**Crystals that contain oxygen: calculated band gap, effective electron mass and effective hole mass**

For 7 crystals that contain oxygen, the band gap, effective electron mass and effective hole mass given below were calculated with PBE using CP2K. The formula alone fixes the mean atomic mass, so this column is not a calculated result. Measured band gaps are usually larger than those obtained with PBE.

| crystal | band gap (eV) | electron mass (mₑ) | hole mass (mₑ) | mean atomic mass (u) |
|---|---|---|---|---|
| Ba2ZrHf2TiPb2O12 (Fmmm) | 2.685 | 0.87 | 0.6 | 69 |
| ZrHf2Pb3O9 (Amm2) | 2.598 | 0.32 | 0.6 | 81 |
| Al2SnO5 (P-1) | 2.378 | 0.34 | 2.4 | 32 |
| SrSnB2O6 (R-3) | 3.611 | 0.66 | 3.1 | 32 |
| MoPbO4 (I4_1/a) | 2.665 | 1.01 | 1.4 | 61 |
| TlAu3O2 (P-3m1) | 0.668 | 0.44 | 0.7 | 138 |
| Zr3HfO8 (P2) | 4.297 | 1.58 | 2.3 | 48 |

Zr3HfO8 has the largest effective electron mass in the table, 1.58 mₑ, and ZrHf2Pb3O9 the smallest, 0.32 mₑ. A larger band gap tends to go with a larger effective electron mass in this table. ZrHf2Pb3O9 and TlAu3O2 go against this tendency: ZrHf2Pb3O9 has the larger band gap (2.598 eV against 0.668 eV), yet its effective electron mass, 0.32 mₑ, is smaller than that of TlAu3O2, 0.44 mₑ. Another exception is SrSnB2O6 compared with MoPbO4. Although SrSnB2O6 has the larger band gap, 3.611 eV against 2.665 eV for MoPbO4, it has a smaller effective electron mass: 0.66 mₑ against 1.01 mₑ.